Using r2SCAN calculations run in GPAW 26.7.0, the density of states near the Fermi level and work function were determined for 19 films with (0001) faces. The results are shown below. The geometries were taken from an earlier relaxation with PBEsol.

\begin{tabular}{lrrrr}
\hline
crystal & crystal structure & film & DOS within 0.2 eV of the Fermi level (states/eV per atom) & work function (eV) \\
\hline
Te5S2(0001) & – & 14 Å, S at the surface & 0.3 & 5.48 \\
Rh(0001) & hcp & 10.8 Å & 1.6 & 5.21 \\
Ta2Co9Mo(0001) & R-3m & 18.4 Å & 0.9 & 5.03 \\
CoCu(0001) & – & 8 Å, Cu at the surface & 0.5 & 4.98 \\
CoPd(0001) & – & 8 Å, Pd at the surface & 0.8 & 4.75 \\
Ga2Pt2Ge(0001) & – & 10 Å, Ge at the surface & 0.5 & 4.64 \\
Ti(0001) & – & 9 Å, Ti at the surface & 1.5 & 4.60 \\
Cu3Sn(0001) & – & 8 Å, Sn at the surface & 0.3 & 4.53 \\
Ag(0001) & hcp & 11.8 Å & 0.3 & 4.45 \\
Li3Ga2(0001) & R-3m & 13.8 Å & 0.4 & 4.41 \\
GaInAu2Sn(0001) & – & 13 Å, Sn at the surface & 0.5 & 4.24 \\
Ga2InAu2(0001) & – & 13 Å, Ga at the surface & 0.3 & 4.22 \\
InAg2(0001) & – & 8 Å, Ag at the surface & 0.3 & 4.17 \\
VSi2(0001) & P6\_222 & 10.5 Å & 0.9 & 4.14 \\
TaNbSi4(0001) & – & 9 Å, Ta at the surface & 0.7 & 4.14 \\
ReW4(0001) & R-3m & 13.6 Å & 0.5 & 4.01 \\
NbSi2(0001) & – & 9 Å, Nb at the surface & 0.7 & 3.98 \\
Pb(0001) & hcp & 14.6 Å & 0.6 & 3.82 \\
LaAu3(0001) & – & 7 Å, La at the surface & 0.3 & 3.63 \\
\hline
\end{tabular}

The density of states near the Fermi level and the work function do not appear to be related in any consistent way for these crystals. The two ends of the range in work function are marked by Te5S2(0001), with 5.48 eV, and by LaAu3(0001), with 3.63 eV.